The table lists the density of states near the Fermi level and work function of 8 films with (010) faces. All values were calculated with PBE in CP2K.

```json
[
  {"crystal": "CrAs(010)", "crystal structure": "–", "film": "7 Å, As at the surface", "DOS within 0.2 eV of the Fermi level (states/eV per atom)": 0.59, "work function (eV)": 4.607},
  {"crystal": "TiPdSi2(010)", "crystal structure": "Pmc2_1", "film": "9.6 Å", "DOS within 0.2 eV of the Fermi level (states/eV per atom)": 0.55, "work function (eV)": 4.635},
  {"crystal": "FeNiB2(010)", "crystal structure": "Amm2", "film": "7.3 Å", "DOS within 0.2 eV of the Fermi level (states/eV per atom)": 0.50, "work function (eV)": 4.566},
  {"crystal": "W3Si5Ge(010)", "crystal structure": "Fmm2", "film": "13.8 Å", "DOS within 0.2 eV of the Fermi level (states/eV per atom)": 0.47, "work function (eV)": 4.501},
  {"crystal": "Ti5CN4(010)", "crystal structure": "Immm", "film": "4.3 Å", "DOS within 0.2 eV of the Fermi level (states/eV per atom)": 0.44, "work function (eV)": 2.854},
  {"crystal": "HfTa2NbO8(010)", "crystal structure": "Imm2", "film": "10.5 Å", "DOS within 0.2 eV of the Fermi level (states/eV per atom)": 0.39, "work function (eV)": 3.300},
  {"crystal": "LuRuB4(010)", "crystal structure": "Pbam", "film": "5.7 Å", "DOS within 0.2 eV of the Fermi level (states/eV per atom)": 0.38, "work function (eV)": 4.457},
  {"crystal": "Hf2CN(010)", "crystal structure": "Pmmn", "film": "6.9 Å", "DOS within 0.2 eV of the Fermi level (states/eV per atom)": 0.21, "work function (eV)": 2.758}
]
```

Crystals with a larger work function tend to have a higher density of states near the Fermi level. The trend is not strict. An example against the trend is LuRuB4(010). Its work function of 4.457 eV exceeds the 2.854 eV of Ti5CN4(010). Its density of states near the Fermi level of 0.38 states/eV per atom is nonetheless lower than that of Ti5CN4(010), which is 0.44 states/eV per atom. Of all crystals listed, CrAs(010) has the highest density of states near the Fermi level (0.59 states/eV per atom). Hf2CN(010) has the lowest density of states near the Fermi level (0.21 states/eV per atom).